This table holds the volume per atom, band gap and density for 11 crystals that contain sodium. None of it is measured: the numbers were computed with PBEsol, using Quantum ESPRESSO. We list the mean atomic mass for reference only, since it comes from the formula and not from the calculations.

| crystal | volume per atom (Å³) | band gap (eV) | density (g/cm³) | mean atomic mass (u) |
|---|---|---|---|---|
| NaScF4 (P-6) | 10.6 | 6.020 | 3.78 | 23.99 |
| NaNb2CuO6 (R3) | 11.3 | 0.864 | 5.40 | 36.83 |
| Na2TaO3 (C2/m) | 11.7 | 0.588 | 6.52 | 45.82 |
| NaCuO2 (Cmc2_1) | 11.9 | 1.079 | 4.12 | 29.63 |
| Na5Li3O4 (P-43m) | 12.1 | 2.671 | 2.28 | 16.65 |
| NaGaH4 (P4_2/nmc) | 12.3 | 3.801 | 2.18 | 16.12 |
| NaAgO (P-43m) | 14.5 | 0.000 | 5.60 | 48.95 |
| Na2ClF (R-3m) | 17.0 | 4.168 | 2.45 | 25.11 |
| NaS (CsCl type) | 18.8 | 0.000 | 2.43 | 27.52 |
| Na4Au2SeC (Amm2) | 20.2 | 0.000 | 5.93 | 72.11 |
| Na2SrSiS4 (I-42m) | 23.0 | 2.988 | 2.61 | 36.24 |

The 5 crystals that contain oxygen have a mean band gap of 1.040 eV. The others average 2.829 eV. If you sort by band gap, you will see the mean atomic mass fall as the band gap rises for most of the crystals, though not for every one. Take NaNb2CuO6 (band gap 0.864 eV, mean atomic mass 36.83 u) and NaS (band gap 0.000 eV, mean atomic mass 27.52 u). The first has the larger band gap, but its mean atomic mass is higher, which goes against the trend.